For 15 crystals that contain phosphorus, the mean nearest-neighbour distance, transverse speed of sound and shear modulus were calculated with r2SCAN, using the unnamed code, and are listed below.

\begin{tabular}{lrrr}
\hline
crystal & mean nearest-neighbour distance (Å) & transverse speed of sound (km/s) & shear modulus (GPa) \\
\hline
GaIn2As2P (P3m1) & 2.5141 & 2.566 & 34 \\
Mo2SbP (P-6m2) & 2.5320 & 3.512 & 105 \\
In4SbAsP2 (Amm2) & 2.6143 & 2.334 & 28 \\
Al5GaP3N3 (P3m1) & 2.0336 & 4.651 & 68 \\
Al2GaInP4 (Pm) & 2.3840 & 3.657 & 46 \\
AlGaAsP (I2\_12\_12\_1) & 2.3921 & 3.587 & 50 \\
GaBP2 (P3m1) & 2.0833 & 4.757 & 85 \\
ZnSnAsP (Cc) & 2.4366 & 2.802 & 40 \\
GaInSbP (R3m) & 2.5329 & 2.585 & 34 \\
In4Sb3P (P-43m) & 2.6974 & 2.083 & 24 \\
HgP4 (P2\_1/c) & 2.2442 & 2.103 & 22 \\
WPN (P3m1) & 1.8370 & 3.885 & 155 \\
ZnSiP2 (I-42d) & 2.2825 & 4.192 & 60 \\
In5AsP3N (Imm2) & 2.4669 & 2.563 & 35 \\
AlTlAsP (Pmm2) & 2.4716 & 2.475 & 34 \\
\hline
\end{tabular}

As a tendency, the crystals with the larger mean nearest-neighbour distances have the lower transverse speeds of sound. Mo2SbP and HgP4 depart from this tendency. The mean nearest-neighbour distance of Mo2SbP is larger (2.5320 Å against 2.2442 Å), but its transverse speed of sound is higher (3.512 km/s against 2.103 km/s). In the table, the mean nearest-neighbour distance of In4Sb3P (2.6974 Å) is the largest, and that of WPN (1.8370 Å) the smallest. Calculations of this kind do not show whether all of these crystals can be made. Some exist only on paper.